## Calculated bulk modulus, formation energy, refractive index and lattice parameter a of crystals of space group P3m1

The following values of the bulk modulus, formation energy, refractive index and lattice parameter a refer to 12 crystals of space group P3m1 and were obtained from PBE calculations performed with Quantum ESPRESSO 7.5. Whether each of these crystals can actually be synthesized is not shown by such calculations. Some are known only as hypothetical structures.

| crystal | bulk modulus (GPa) | formation energy (eV/atom) | long-wavelength refractive index | a (Å) |
|---|---|---|---|---|
| Si5SnC6 | 191.8 | 0.0032 | 2.7 | 3.1759 |
| ScGaInN3 | 186.3 | -0.4913 | 3.1 | 3.1985 |
| Ga3AlN4 | 179.2 | -0.6851 | 2.4 | 3.1957 |
| MgSiN2 | 148.4 | -0.8218 | 2.2 | 3.1084 |
| LuYO3 | 144.8 | -3.5490 | 2.1 | 3.6045 |
| ScInN2 | 130.0 | -0.7851 | 2.6 | 3.5588 |
| B3SbAsP | 123.7 | 0.0946 | 3.2 | 3.4585 |
| ZnBeCdS3 | 66.5 | -0.7392 | 2.4 | 3.8081 |
| CaZnCdS3 | 49.3 | -1.0563 | 2.3 | 4.1432 |
| MgCdSeS | 48.6 | -0.9829 | 2.3 | 4.2295 |
| Mg3Se2S | 48.1 | -1.3015 | 2.1 | 4.1654 |
| Ca2Zn2SeS3 | 46.0 | -1.2668 | 2.2 | 4.1648 |

The bulk modulus ranges from 46.0 GPa for Ca2Zn2SeS3 to 191.8 GPa for Si5SnC6. A tendency can be seen for the lattice parameter a to be smaller in those crystals whose bulk modulus is higher. One departure from this pattern concerns ScGaInN3 and MgSiN2. The bulk modulus of ScGaInN3 is higher (186.3 GPa against 148.4 GPa), while its lattice parameter a is larger (3.1985 Å against 3.1084 Å). LuYO3 is a further exception when compared with B3SbAsP. Its bulk modulus is higher (144.8 GPa, compared with 123.7 GPa for B3SbAsP), whereas its lattice parameter a is larger (3.6045 Å, compared with 3.4585 Å).